Calculated mean nearest-neighbour distance and density for crystals that contain chlorine

Using SevenNet-l3i5 in SevenNet, we computed the mean nearest-neighbour distance and density of 7 crystals that contain chlorine. The table summarizes these results. Unlike the other columns, the mean atomic mass comes from the formula. Such calculations leave open whether each of these crystals can be made. Some are so far known only on paper.

```
crystal,structure,mean nearest-neighbour distance (Å),mean atomic mass (u),density (g/cm³)
CsRbLi4Cl6,C2/m,2.5915,38.24,2.58
LiAgCl2,Pmn2_1,2.4384,46.43,3.20
Cs2TaCl6,Fm-3m,2.7252,73.27,3.61
ZrFeN2Cl,F222,2.0478,42.11,4.50
Cu2ICl,Pmc2_1,2.4337,72.36,5.05
NbVAs2Cl2,P2/m,2.4468,60.77,5.09
InAuAsCl,Pmn2_1,2.5358,105.54,7.38
```

The density reaches its maximum of 7.38 g/cm³ for InAuAsCl. Its minimum, 2.58 g/cm³, belongs to CsRbLi4Cl6. We observe a positive trend between the density and the mean atomic mass. Exceptions may occur. An exception appears for NbVAs2Cl2 and Cs2TaCl6. Their densities are 5.09 g/cm³ and 3.61 g/cm³, so the density of NbVAs2Cl2 is higher. Their mean atomic masses are 60.77 u and 73.27 u, so the mean atomic mass of NbVAs2Cl2 is lower. The lower density of Cs2TaCl6 compared with NbVAs2Cl2 arises from the room its atoms take up. Its volume per atom is 33.7 Å³, compared with 19.8 Å³ for NbVAs2Cl2. This outweighs the heavier atoms of Cs2TaCl6, since density is the ratio of mass to volume.